Here are 11 crystals that contain cadmium, each with its formation energy and shear modulus. The numbers come from calculations with SevenNet-0+D3(BJ), run in SevenNet.

| crystal | structure | formation energy (eV/atom) | shear modulus (GPa) |
|---|---|---|---|
| CdHg5Se3S3 | Pm | -0.2588 | 7 |
| ZnCdBr4 | C2/m | -1.0669 | 9 |
| CdSe3C | R-3c | 0.1853 | 9 |
| MnCdSe2 | R3m | -0.4803 | 10 |
| CaCdCl4 | C2/m | -1.9270 | 10 |
| CsCdCO3F | P-6m2 | -1.7521 | 16 |
| ZnCd2O3 | Imm2 | -1.1746 | 22 |
| MgCdH4O4 | C2/m | -1.4675 | 25 |
| MgZn2CdO4 | P3m1 | -1.6559 | 29 |
| ZrCdO3 | R3c | -2.4677 | 61 |
| Mg4ZnCdO6 | P2/m | -2.2915 | 72 |

- The shear modulus is highest for Mg4ZnCdO6 (72 GPa) and lowest for CdHg5Se3S3 (7 GPa).
- Crystals with a higher shear modulus tend to have a lower formation energy.
- MgCdH4O4 and CaCdCl4 break the pattern. The shear modulus of MgCdH4O4, 25 GPa, is higher than the 10 GPa of CaCdCl4. Even so, its formation energy is higher: -1.4675 eV/atom against -1.9270 eV/atom.

Computing a crystal's properties does not show that it can be made. Several of these crystals exist only on paper.